## Calculated lattice parameter a and band gap of crystals with the rock-salt structure

Given below are lattice parameter a and band gap of 8 crystals with the rock-salt structure, as calculated with revPBE+D3(BJ) using CP2K. The mean atomic mass column is fixed by composition and is not a result of the calculations.

| crystal | a (Å) | band gap (eV) | mean atomic mass (u) |
|---|---|---|---|
| AlAs | 5.18 | 0.000 | 50.95 |
| AlSb | 5.64 | 0.000 | 74.37 |
| CdS | 5.40 | 0.320 | 72.23 |
| GaN | 4.24 | 0.541 | 41.87 |
| BN | 3.47 | 1.381 | 12.41 |
| RbI | 7.40 | 4.104 | 106.18 |
| KI | 7.03 | 4.253 | 83.00 |
| AlN | 4.00 | 4.883 | 20.49 |

Ranking by lattice parameter a reproduces the ranking by mean atomic mass exactly. A mean lattice parameter a of 3.90 Å is found for the 3 crystals that contain nitrogen, against 6.13 Å for the rest.

Measured band gaps are usually larger than those calculated with revPBE+D3(BJ).